# Computed maximum zone-centre phonon frequency without LO shift, formation energy, minimum optical phonon frequency and mean nearest-neighbour distance for crystals of space group P4/nmm

Calculations with PET-MAD-S 1.6 in UPET 0.3.1 supply the maximum zone-centre phonon frequency without LO shift, formation energy, minimum optical phonon frequency and mean nearest-neighbour distance of 13 crystals of space group P4/nmm, which the following table sets side by side.

```json
[
  {"crystal": "YInN2", "max. phonon at Γ, no LO shift (cm⁻¹)": 605, "formation energy (eV/atom)": -0.99, "min. optical phonon at Γ (cm⁻¹)": 95.89, "mean nearest-neighbour distance (Å)": 2.28},
  {"crystal": "TiNbN2", "max. phonon at Γ, no LO shift (cm⁻¹)": 570, "formation energy (eV/atom)": -1.58, "min. optical phonon at Γ (cm⁻¹)": 104.15, "mean nearest-neighbour distance (Å)": 2.12},
  {"crystal": "Be2CdGe2", "max. phonon at Γ, no LO shift (cm⁻¹)": 554, "formation energy (eV/atom)": 0.31, "min. optical phonon at Γ (cm⁻¹)": -56.30, "mean nearest-neighbour distance (Å)": 2.45},
  {"crystal": "ZrWN", "max. phonon at Γ, no LO shift (cm⁻¹)": 425, "formation energy (eV/atom)": -0.27, "min. optical phonon at Γ (cm⁻¹)": 58.90, "mean nearest-neighbour distance (Å)": 2.24},
  {"crystal": "WSiGe", "max. phonon at Γ, no LO shift (cm⁻¹)": 403, "formation energy (eV/atom)": -0.08, "min. optical phonon at Γ (cm⁻¹)": 117.16, "mean nearest-neighbour distance (Å)": 2.60},
  {"crystal": "ZrCuSi2", "max. phonon at Γ, no LO shift (cm⁻¹)": 365, "formation energy (eV/atom)": -0.55, "min. optical phonon at Γ (cm⁻¹)": 142.86, "mean nearest-neighbour distance (Å)": 2.53},
  {"crystal": "YInPt2P", "max. phonon at Γ, no LO shift (cm⁻¹)": 308, "formation energy (eV/atom)": -0.86, "min. optical phonon at Γ (cm⁻¹)": -37.20, "mean nearest-neighbour distance (Å)": 2.65},
  {"crystal": "TiCu", "max. phonon at Γ, no LO shift (cm⁻¹)": 305, "formation energy (eV/atom)": -0.15, "min. optical phonon at Γ (cm⁻¹)": 175.85, "mean nearest-neighbour distance (Å)": 2.58},
  {"crystal": "NbPdGe", "max. phonon at Γ, no LO shift (cm⁻¹)": 274, "formation energy (eV/atom)": -0.34, "min. optical phonon at Γ (cm⁻¹)": 88.33, "mean nearest-neighbour distance (Å)": 2.59},
  {"crystal": "InAgSe2", "max. phonon at Γ, no LO shift (cm⁻¹)": 220, "formation energy (eV/atom)": -0.40, "min. optical phonon at Γ (cm⁻¹)": 21.75, "mean nearest-neighbour distance (Å)": 2.70},
  {"crystal": "NaCdSi", "max. phonon at Γ, no LO shift (cm⁻¹)": 220, "formation energy (eV/atom)": 0.11, "min. optical phonon at Γ (cm⁻¹)": 76.24, "mean nearest-neighbour distance (Å)": 2.87},
  {"crystal": "ThCu2Pb2", "max. phonon at Γ, no LO shift (cm⁻¹)": 212, "formation energy (eV/atom)": -0.08, "min. optical phonon at Γ (cm⁻¹)": -44.31, "mean nearest-neighbour distance (Å)": 2.77},
  {"crystal": "TaCu", "max. phonon at Γ, no LO shift (cm⁻¹)": 207, "formation energy (eV/atom)": 0.08, "min. optical phonon at Γ (cm⁻¹)": 116.64, "mean nearest-neighbour distance (Å)": 2.65}
]
```

No crystal here has a mean nearest-neighbour distance above that of NaCdSi, 2.87 Å, and none falls below that of TiNbN2, 2.12 Å. Where the mean nearest-neighbour distance is larger, the maximum zone-centre phonon frequency without LO shift tends to be lower. Compare NaCdSi with TaCu. The mean nearest-neighbour distance is larger for NaCdSi, 2.87 Å against 2.65 Å, and still the maximum zone-centre phonon frequency without LO shift of NaCdSi is higher: 220 cm⁻¹ against 207 cm⁻¹.

A minus sign in front of a phonon frequency marks it as imaginary. Whenever such a value appears, the structure is not stable in the form given here.